**Calculated defect formation energy and outward shift of the neighbours of point defects in crystals that contain zirconium**

This section collects defect formation energy and outward shift of the neighbours for 16 point defects in crystals that contain zirconium. The values are results of MACE-MPA-0+D3(BJ) calculations carried out with MACE.

\begin{tabular}{lrrrr}
\hline
crystal & crystal structure & defect & defect formation energy (eV) & mean outward shift of neighbours (Å) \\
\hline
ZrSn3Se5S3 & Pm & S vacancy (next to 1 Sn and 2 Zr), cell of 23 atoms & 2.36 & -0.07 \\
ZrHfSe3S & P3m1 & Se-on-S antisite, cell of 24 atoms & 0.40 & 0.01 \\
ZrHf2Se6 & C2/m & Zr-on-Hf antisite, cell of 27 atoms & 0.08 & 0.02 \\
ZrHf2TiO8 & I-42m & O vacancy (4-fold site), cell of 23 atoms & 5.40 & -0.04 \\
ZrHfSiGeO8 & I-4 & Zr-on-Hf antisite, cell of 48 atoms & 0.52 & 0.02 \\
Sr2ZrTiO6 & I4/m & O vacancy (site 2 of 2), cell of 39 atoms & 5.60 & 0.08 \\
ZrHf3O8 & P-4m2 & Zr-on-Hf antisite (site 1 of 2), cell of 48 atoms & 0.62 & 0.03 \\
ZrHfPb2O6 & R3m & O vacancy (3-fold site), cell of 29 atoms & 5.02 & 0.10 \\
Zr2SiGeO8 & Cmm2 & O vacancy (site 3 of 4), cell of 23 atoms & 4.84 & -0.06 \\
Ba2ZrTiO6 & Fm-3m & Zr vacancy, cell of 39 atoms & 14.85 & 0.10 \\
Zr3GeO8 & I-42m & Zr vacancy (8-fold site), cell of 23 atoms & 16.25 & 0.15 \\
ZrHf3Te2Se6 & Pm & Se vacancy (site 2 of 6), cell of 23 atoms & 3.17 & 0.13 \\
ZrHfSi2O8 & I-4m2 & Hf-on-Si antisite (site 2 of 2), cell of 36 atoms & 1.35 & 0.23 \\
ZrHfO4 & P-4m2 & Hf vacancy, cell of 23 atoms & 16.47 & 0.35 \\
ZrTi3O8 & Cmmm & Zr-on-Ti antisite (site 2 of 2), cell of 24 atoms & -0.66 & 0.10 \\
Zr2Hf3Se10 & P-3m1 & Zr vacancy, cell of 44 atoms & 7.39 & -0.23 \\
\hline
\end{tabular}

Comparing the defect formation energy with the outward shift of the neighbours across the table reveals no consistent pattern. At the upper end of the outward shift of the neighbours column stands the Hf vacancy in ZrHfO4 with 0.35 Å. At the lower end stands the Zr vacancy in Zr2Hf3Se10 with −0.23 Å. Among the entries, 5 contain selenium. Their mean outward shift of the neighbours is −0.03 Å, compared with 0.10 Å for the rest. The defects are treated as neutral. Atoms added or removed are exchanged with the pure elements, and the energies are given on that basis.